## Worked example: effective hole mass and formation energy of crystals of 5 elements

Consider the following 17 crystals of 5 elements. Their effective hole mass and formation energy were calculated using VASP at the PBE level, and the results are given in the table. The mean atomic mass is not a result of the calculations. It follows directly from the chemical formula.

```json
[
  {"crystal": "Ba3Zn3As2TeO14", "structure": "P321", "mean atomic mass (u)": 48, "hole mass (mₑ)": 3.760, "formation energy (eV/atom)": -1.8685},
  {"crystal": "YTaSiGeO8", "structure": "I-4m2", "mean atomic mass (u)": 42, "hole mass (mₑ)": 2.610, "formation energy (eV/atom)": -2.6561},
  {"crystal": "ScAlInBiO6", "structure": "R3", "mean atomic mass (u)": 49, "hole mass (mₑ)": 2.540, "formation energy (eV/atom)": -2.1784},
  {"crystal": "NaLiHfWO6", "structure": "R3", "mean atomic mass (u)": 49, "hole mass (mₑ)": 2.455, "formation energy (eV/atom)": -2.5692},
  {"crystal": "ZrSi3GeSnN8", "structure": "Pm", "mean atomic mass (u)": 34, "hole mass (mₑ)": 1.890, "formation energy (eV/atom)": -0.5485},
  {"crystal": "KScTaBiO6", "structure": "P4mm", "mean atomic mass (u)": 57, "hole mass (mₑ)": 1.282, "formation energy (eV/atom)": -2.1920},
  {"crystal": "Li2Pd4BiAsO8", "structure": "P4mm", "mean atomic mass (u)": 53, "hole mass (mₑ)": 0.992, "formation energy (eV/atom)": -1.0453},
  {"crystal": "CsRbCa2Y2Te6", "structure": "C2/m", "mean atomic mass (u)": 103, "hole mass (mₑ)": 0.938, "formation energy (eV/atom)": -1.3283},
  {"crystal": "Hf2Sn2Te3Se4S", "structure": "P1", "mean atomic mass (u)": 110, "hole mass (mₑ)": 0.849, "formation energy (eV/atom)": -0.5099},
  {"crystal": "Y4Sc2AlInN8", "structure": "Pm", "mean atomic mass (u)": 44, "hole mass (mₑ)": 0.667, "formation energy (eV/atom)": -1.3518},
  {"crystal": "In2Tl2IBr2Cl", "structure": "P4mm", "mean atomic mass (u)": 120, "hole mass (mₑ)": 0.439, "formation energy (eV/atom)": -0.7738},
  {"crystal": "Zn4SiGeSn2N8", "structure": "P1", "mean atomic mass (u)": 44, "hole mass (mₑ)": 0.425, "formation energy (eV/atom)": -0.2102},
  {"crystal": "AlGa3In3BN8", "structure": "Cm", "mean atomic mass (u)": 44, "hole mass (mₑ)": 0.319, "formation energy (eV/atom)": -0.2102},
  {"crystal": "Zn6Be4Te6Se3S", "structure": "Pm", "mean atomic mass (u)": 73, "hole mass (mₑ)": 0.278, "formation energy (eV/atom)": -0.4893},
  {"crystal": "Zn3Be2Te3SeS", "structure": "Pm", "mean atomic mass (u)": 71, "hole mass (mₑ)": 0.277, "formation energy (eV/atom)": -0.4986},
  {"crystal": "Mg3ZnCd2Hg2Se8", "structure": "Cm", "mean atomic mass (u)": 87, "hole mass (mₑ)": 0.228, "formation energy (eV/atom)": -0.7531},
  {"crystal": "Al3GaIn4As2P6", "structure": "Pm", "mean atomic mass (u)": 59, "hole mass (mₑ)": 0.160, "formation energy (eV/atom)": -0.3524}
]
```

At one end of the range of effective hole masses stands Ba3Zn3As2TeO14, with 3.760 mₑ. At the other end is Al3GaIn4As2P6, with 0.160 mₑ. Crystals with a larger effective hole mass tend, on the whole, to have a lower formation energy.

Compare ZrSi3GeSnN8 with Y4Sc2AlInN8. The effective hole mass of ZrSi3GeSnN8 is larger (1.890 mₑ against 0.667 mₑ), while its formation energy is higher (-0.5485 eV/atom against -1.3518 eV/atom). Comparing Zn4SiGeSn2N8 with Mg3ZnCd2Hg2Se8 gives another exception. Although Zn4SiGeSn2N8 has the larger effective hole mass, at 0.425 mₑ against 0.228 mₑ, its formation energy of -0.2102 eV/atom is higher than the -0.7531 eV/atom found for Mg3ZnCd2Hg2Se8. Of the crystals listed, 6 contain oxygen. Their mean effective hole mass is 2.273 mₑ, against 0.588 mₑ for the others. We cannot tell from such calculations whether every crystal here can be made, and some are known only on paper.